# Calculated distance to the site's neighbours, change in volume per atom and density of states near the Fermi level for point defects in crystals that contain tin

For 12 point defects in crystals that contain tin the table gives distance to the site's neighbours, change in volume per atom and density of states near the Fermi level. The numbers were calculated with PBE, run in VASP 6.6.1.

| crystal | crystal structure | defect | mean distance to neighbours (Å) | change in volume (%) | DOS within 0.4 eV of the Fermi level (states/eV per atom) |
|---|---|---|---|---|---|
| Si3Sn | Cm | 11.1% Al | 2.4979 | −1.33 | 0.10 |
| SnGeSiC | P3m1 | 11.1% N | 1.8432 | 0.42 | 0.13 |
| Si4Ge2SnC3 | Cm | 11.1% B | 1.9657 | 1.46 | 0.18 |
| SiGeSn2 | Pmm2 | 12.5% As | 2.6907 | −1.48 | 0.18 |
| SiGe2Sn3 | P3m1 | 25% P | 2.6313 | −0.03 | 0.19 |
| SiSn2Pb | Pmm2 | 6.25% In | 2.8650 | −0.25 | 0.20 |
| Cu5AgSn2 | Pmm2 | 12.5% Ga | 2.7572 | −1.47 | 0.27 |
| Cu5AuSn6 | P-3m1 | 5.56% In | 2.8028 | −0.29 | 0.35 |
| CuAuSn2 | P3m1 | 11.1% Li | 2.8281 | −0.63 | 0.35 |
| CuAu2Sn3 | P-31m | 25% Ga | 2.8541 | 1.25 | 0.41 |
| CoCu2AuSn4 | P3m1 | 6.25% In | 2.7311 | 0.10 | 0.51 |
| Sn | Cmce | 12.5% Pb | 3.4291 | 2.17 | 0.57 |

Sort by distance to the site's neighbours and the density of states near the Fermi level mostly climbs along, though a few crystals step out of line. SiSn2Pb with 6.25% In breaks this: its distance to the site's neighbours is larger than that of CoCu2AuSn4 with 6.25% In, 2.8650 Å against 2.7311 Å, yet its density of states near the Fermi level is lower, 0.20 states/eV per atom against 0.51 states/eV per atom. Compare SiSn2Pb with 6.25% In and CuAu2Sn3 with 25% Ga: the distance to the site's neighbours is almost equal (2.8650 Å against 2.8541 Å), the density of states near the Fermi level is not (0.20 states/eV per atom against 0.41 states/eV per atom).